The following table gives density, Fermi velocity and volume per atom for 14 crystals that contain molybdenum. Each value is a calculated one. The method is PBE+rVV10L, and the program is VASP.

| crystal | density (g/cm³) | mean Fermi velocity (×10⁵ m/s) | volume per atom (Å³) |
|---|---|---|---|
| TaW2Mo (P4/mmm) | 16.330 | 7.662 | 16.39 |
| WMoN2 (P-3m1) | 12.650 | 7.187 | 10.10 |
| MoN (NiAs type) | 9.126 | 6.899 | 10.00 |
| MoB2 (P6/mmm) | 7.411 | 6.427 | 8.78 |
| WMo (CsCl type) | 14.645 | 6.266 | 15.86 |
| MoN (WC type) | 9.017 | 6.186 | 10.12 |
| MoP (WC type) | 7.311 | 6.170 | 14.41 |
| MoC (WC type) | 8.673 | 5.636 | 10.34 |
| ZrMoN2 (R-3m) | 8.118 | 4.800 | 11.00 |
| MoN (I4/mmm) | 7.794 | 4.676 | 11.71 |
| TaMoN2 (Pmm2) | 12.056 | 4.360 | 10.50 |
| MoN (zinc blende) | 7.329 | 3.886 | 12.46 |
| VMoSi (half-Heusler) | 5.767 | 3.454 | 16.79 |
| ZrMoP2 (Imm2) | 6.338 | 2.606 | 16.32 |

The Fermi velocity ranges from 2.606 ×10⁵ m/s for ZrMoP2 to 7.662 ×10⁵ m/s for TaW2Mo. There is a trend between the Fermi velocity and the density. Crystals with a higher Fermi velocity mostly show a higher density.

MoB2 and TaMoN2 go against this trend. MoB2 has the higher Fermi velocity of the two, 6.427 ×10⁵ m/s against 4.360 ×10⁵ m/s. Yet its density is lower: 7.411 g/cm³ against 12.056 g/cm³. MoP likewise goes against the tendency when set beside MoN (I4/mmm). Its Fermi velocity of 6.170 ×10⁵ m/s exceeds the 4.676 ×10⁵ m/s of MoN (I4/mmm). However, the density of MoP is lower: 7.311 g/cm³, against 7.794 g/cm³ for MoN (I4/mmm). The Fermi velocity of WMo (6.266 ×10⁵ m/s) is close to that of MoN (WC type) (6.186 ×10⁵ m/s). The density is not. It is 14.645 g/cm³ for WMo and 9.017 g/cm³ for MoN (WC type).